The following entries cover 13 films with (11-20) faces. Their minimum direct gap and mean nearest-neighbour distance are calculated values, obtained with PBEsol in GPAW 26.7.0.

```
crystal,crystal structure,film,minimum direct gap (eV),mean nearest-neighbour distance (Å)
AlBP2(11-20),R3m,7.0 Å,1.0,2.040
HgSnN2(11-20),P3m1,5.3 Å,0.6,2.044
Al2TeC(11-20),R3m,9.0 Å,0.6,2.104
LiAlS2(11-20),P3m1,11.3 Å,2.4,2.234
Al2AsP(11-20),P3m1,9.8 Å,1.7,2.369
Hg2PBr(11-20),R3m,6.4 Å,1.7,2.462
GeSnPCl(11-20),R3m,7.8 Å,0.5,2.506
Cd2TeS(11-20),R3m,6.5 Å,1.5,2.547
BaTiSe3(11-20),P3m1,6.8 Å,1.3,2.549
CdPbSe2(11-20),R-3m,8.3 Å,1.4,2.674
BaSrZnAs2(11-20),P3m1,4.4 Å,0.3,2.719
HgTe(11-20),wurtzite,4.6 Å,1.7,2.723
HgCdTe2(11-20),P3m1,4.6 Å,1.9,2.726
```

No consistent connection between the mean nearest-neighbour distance and the minimum direct gap can be seen among these crystals. BaSrZnAs2(11-20) and HgTe(11-20) have almost the same mean nearest-neighbour distance (2.719 Å and 2.723 Å), but their minimum direct gaps differ clearly: 0.3 eV against 1.7 eV. No crystal in the table exceeds the minimum direct gap of LiAlS2(11-20), which is 2.4 eV, and none falls below that of BaSrZnAs2(11-20), which is 0.3 eV.